## Calculated formation energy, Fermi velocity and volume per atom of crystals that contain tantalum

For 10 crystals that contain tantalum, the formation energy, Fermi velocity and volume per atom were calculated with HSE06 in the unnamed plane-wave code and are given in the table.

```
crystal  structure  formation energy (eV/atom)  mean Fermi velocity (×10⁵ m/s)  volume per atom (Å³)
TaNb3        Fm-3m                      0.0030                           6.506                 17.88
Ta3In       P4/mmm                     −0.0270                           4.850                 18.69
TaPd     CsCl type                     −0.0305                           4.353                 16.54
TaPd          R-3m                     −0.1715                           5.529                 16.34
TaC        WC type                     −0.2605                           4.432                 11.41
TaPd        P4/nmm                     −0.5027                           6.082                 16.35
Ta2GaC         R3m                     −0.6535                           6.434                 14.13
TaO      rock salt                     −0.8103                           9.743                 10.98
TaNbCN         R3m                     −0.9223                           9.805                 10.87
TaPt2       I4/mmm                     −0.9413                           6.604                 16.05
```

Formation energy ranges from −0.9413 eV/atom for TaPt2 to 0.0030 eV/atom for TaNb3. Crystals with a higher formation energy mostly have a larger volume per atom as well. Compare TaC with TaPt2: formation energy −0.2605 eV/atom against −0.9413 eV/atom, volume per atom 11.41 Å³ against 16.05 Å³. The formation energy of TaC is higher, yet its volume per atom is smaller.